# Calculated mean nearest-neighbour distance and band gap for films with (010) faces that contain arsenic

We start from a table of 13 films with (010) faces that contain arsenic. The columns give the mean nearest-neighbour distance and band gap, which were obtained from LDA calculations run in VASP.

| crystal | crystal structure | film | mean nearest-neighbour distance (Å) | band gap (eV) |
|---|---|---|---|---|
| GaAl3As4(010) | Cm | 8.0 Å | 2.410 | 1.55 |
| AlIn2SbAs2(010) | Imm2 | 4.3 Å | 2.539 | 0.95 |
| Al2Ga2InAs5(010) | Imm2 | 8.1 Å | 2.440 | 0.89 |
| GaIn2AsP2(010) | Imm2 | 12.2 Å | 2.417 | 0.88 |
| Al3Sb2As(010) | Imm2 | 19.0 Å | 2.517 | 0.53 |
| AlIn2As2P(010) | Cm | 6.2 Å | 2.442 | 0.40 |
| CeRhAs(010) | Pnma | 6.5 Å | 2.477 | 0.15 |
| RbKRe4As4(010) | C2/m | 5.9 Å | 2.654 | 0.00 |
| Nb2AsP(010) | Imm2 | 6.8 Å | 2.483 | 0.00 |
| In3SbAs2(010) | – | 9 Å, As at the surface | 2.826 | 0.00 |
| AlCoNiAs(010) | Pmc2_1 | 17.1 Å | 2.294 | 0.00 |
| ZrAs2(010) | Pnma | 5.5 Å | 2.672 | 0.00 |
| GaB2AsN2(010) | Cm | 4.5 Å | 1.651 | 0.00 |

The mean nearest-neighbour distance ranges from 1.651 Å for GaB2AsN2(010) up to 2.826 Å for In3SbAs2(010). There is no obvious tendency linking band gap and mean nearest-neighbour distance among these crystals.